The values in the table come from r2SCAN calculations in the unnamed code and give the formation energy, basal-plane phonon-limited resistivity at 300 K and basal-plane Drude plasma energy of 11 crystals of space group P6/mmm.

```
crystal,formation energy (eV/atom),basal-plane phonon-limited resistivity at 300 K (μΩ cm),basal-plane Drude plasma energy (eV)
TaCu2,0.03,43,2.684
In2Ni3Au,-0.04,16,4.324
AlB2,-0.05,4,8.396
MgB2,-0.18,7,7.251
SrZn5,-0.23,18,5.644
SrGa2Ag3,-0.23,41,4.445
InNi3Sn2,-0.24,19,3.083
CaPt5,-0.59,20,4.678
YB2,-0.64,14,5.405
SrGa2Pt3,-0.95,34,3.240
ZrB2,-1.07,5,4.618
```

The table shows no clear relation between the formation energy and the basal-plane phonon-limited resistivity at 300 K. The formation energy is highest for TaCu2, at 0.03 eV/atom, and lowest for ZrB2, at -1.07 eV/atom.